## Calculated distance to the site's neighbours and change in volume per atom for point defects in crystals that contain tin

The table lists 15 point defects in crystals that contain tin. For each, it gives the distance to the site's neighbours and change in volume per atom. All values were calculated with PET-OMAD-S in UPET.

| crystal | crystal structure | defect | mean distance to neighbours (Å) | change in volume (%) |
|---|---|---|---|---|
| Ge4Sn2Te3Se3 | Cm | 11.1% Sb | 2.9490 | -0.569 |
| BaHf2SnO6 | Pmm2 | 16.7% F | 2.1623 | 0.605 |
| Si3Ge4Sn | Cm | 6.25% C | 2.0805 | -3.987 |
| Si5Ge4Sn | Imm2 | 10% Ga | 2.4052 | 0.680 |
| Si2Ge2SnC | P3m1 | B-doped, cell of 24 atoms | 1.9749 | 0.863 |
| Si5Sn | C2/m | 25% In | 2.5361 | -0.013 |
| TiCd2SnO6 | R3 | Sb-doped, cell of 40 atoms | 2.2959 | 0.676 |
| SnTe | I4/mmm | Pb-doped, +1% biaxial strain in the (001) plane, cell of 32 atoms | 3.1979 | 0.183 |
| Si7Sn9 | Cmm2 | 7.14% B | 2.3094 | -2.666 |
| Si4Sn3 | R3m | 12.5% Al | 2.6109 | 0.819 |
| CdCu2SnSe4 | I-42m | Ge-doped, cell of 32 atoms | 2.4346 | -1.486 |
| Si5Ge2SnC4 | P3m1 | 25% P | 2.2139 | 0.105 |
| Si5Sn3 | R3m | 5% P | 2.5245 | -0.159 |
| Si9Sn5 | R3m | Bi-doped, cell of 42 atoms | 2.7449 | 0.811 |
| CdSnB4 | Pmmm | Al-doped, cell of 24 atoms | 2.5920 | -2.564 |

The top value of the distance to the site's neighbours belongs to Pb-doped SnTe: 3.1979 Å. The bottom value belongs to B-doped Si2Ge2SnC: 1.9749 Å. Compare the change in volume per atom with the distance to the site's neighbours. No clear pattern appears.